## Results for crystals that contain tellurium: density, density of states near the Fermi level, mean nearest-neighbour distance and band gap

Calculations with LDA in GPAW yield the density, density of states near the Fermi level, mean nearest-neighbour distance and band gap for 8 crystals that contain tellurium. These values make up the table.

```
crystal           density (g/cm³)  DOS within 0.2 eV of the Fermi level (states/eV per atom)  mean nearest-neighbour distance (Å)  band gap (eV)
GePbTeC (P3m1)                8.5                                                       0.23                               2.2546           0.00
SnTeSe (R3m)                  6.9                                                       0.59                               2.8952           0.00
Zr5Te2Se2 (C2/m)              7.3                                                       0.59                               2.7606           0.00
Mo3Te (Fm-3m)                10.8                                                       1.35                               2.7457           0.00
MoTeSe2C2 (P2/m)              5.6                                                       0.33                               2.1478           0.00
Ga2TeS (P4/mmm)               6.0                                                       0.34                               2.7394           0.00
Ni2TeSe (P4mm)                7.8                                                       0.84                               2.3578           0.00
Zn3TeC (Pmmm)                 6.8                                                       0.21                               2.1502           0.00
```

- The mean nearest-neighbour distance is largest for SnTeSe (2.8952 Å). It is smallest for MoTeSe2C2 (2.1478 Å).
- The mean nearest-neighbour distance broadly follows the density of states near the Fermi level.
- One exception is Mo3Te. Its density of states near the Fermi level of 1.35 states/eV per atom exceeds the 0.59 states/eV per atom of SnTeSe, but its mean nearest-neighbour distance (2.7457 Å) is smaller than that of SnTeSe (2.8952 Å).